Each row of the table belongs to one of 10 films with (11-20) faces that contain sulfur and gives surface energy and mean nearest-neighbour distance, calculated with SevenNet-l3i5 in SevenNet 0.13.0.

| crystal | crystal structure | film | surface energy (J/m²) | mean nearest-neighbour distance (Å) |
|---|---|---|---|---|
| Zn2SeS(11-20) | R3m | 5.8 Å | 0.4 | 2.33 |
| Cd5Se4S(11-20) | R3m | 6.5 Å | 0.3 | 2.60 |
| NaYS2(11-20) | R-3m | 9.8 Å | 0.8 | 2.70 |
| SrCa4S5(11-20) | R-3m | 4.0 Å | 0.7 | 2.67 |
| CdS(11-20) | NiAs type | 11.5 Å | 0.2 | 2.64 |
| MgCdS2(11-20) | P3m1 | 6.1 Å | 0.5 | 2.44 |
| ZnHgSeS(11-20) | P3m1 | 6.1 Å | 0.2 | 2.43 |
| ZnS(11-20) | P6_3mc | 5.7 Å | 0.4 | 2.29 |
| Pb4SeS3(11-20) | R-3m | 8.6 Å | 0.2 | 2.77 |
| NiS(11-20) | R3m | 4.7 Å | 0.5 | 2.20 |

Comparing the mean nearest-neighbour distance with the surface energy row by row gives no clear pattern.